Here we turn to 7 crystals with the wurtzite structure. Their band gap, density and lattice parameter a, as listed in the table, come from calculations with r2SCAN performed in GPAW 26.7.0. Strictly speaking, the mean atomic mass is not an outcome of the calculations but a consequence of the composition given by the formula.

| crystal | mean atomic mass (u) | band gap (eV) | density (g/cm³) | a (Å) |
|---|---|---|---|---|
| MnSe | 67.0 | 0.854 | 4.27 | 4.20 |
| GeS | 52.3 | 0.956 | 3.46 | 4.58 |
| GaSi | 48.9 | 0.000 | 3.76 | 3.73 |
| GaN | 41.9 | 2.323 | 5.95 | 3.21 |
| CuH | 32.3 | 0.746 | 6.73 | 2.84 |
| BeS | 20.5 | 4.118 | 2.34 | 3.44 |
| BeO | 12.5 | 8.339 | 2.97 | 2.71 |

Crystals with a larger lattice parameter a tend to have a higher mean atomic mass as well. The tendency is not without exceptions. Thus GeS has a larger lattice parameter a than MnSe (4.58 Å against 4.20 Å), yet its mean atomic mass is lower: 52.3 u compared with 67.0 u. No crystal in the table exceeds GeS in lattice parameter a (4.58 Å), and none falls below BeO (2.71 Å).